The following table contains calculated degree of spin polarisation near the Fermi level and formation energy for 12 crystals that contain phosphorus. The calculations used PBE as implemented in GPAW 26.7.0.

| crystal | structure | degree of spin polarisation (%) | formation energy (eV/atom) |
|---|---|---|---|
| Fe3Co3AsP2 | Pm | 73 | -0.3725 |
| Fe2PBr | R3m | 69 | 0.1169 |
| VNiP | half-Heusler | 64 | -0.3217 |
| InCo4P | P-6m2 | 50 | 0.1620 |
| BaNi2AsP | P4mm | 46 | -0.6394 |
| FeAgP | P-62m | 38 | 0.3568 |
| Mn2AsP | P-6m2 | 28 | -0.3273 |
| Li2CrCoP2 | P-4m2 | 20 | -0.6327 |
| TiVP2 | Imm2 | 19 | -0.9163 |
| Co4SnP | P-6m2 | 12 | 0.0718 |
| Cs2TiAsP | Immm | 6 | -0.2770 |
| MnCuP | P-62m | 0 | -0.1367 |

The degree of spin polarisation near the Fermi level is highest for Fe3Co3AsP2, at 73 %, and lowest for MnCuP, at 0 %. In this table the formation energy and the degree of spin polarisation near the Fermi level show no clear relation. VNiP and Mn2AsP differ little in formation energy, -0.3217 eV/atom compared with -0.3273 eV/atom, but considerably in degree of spin polarisation near the Fermi level, 64 % compared with 28 %.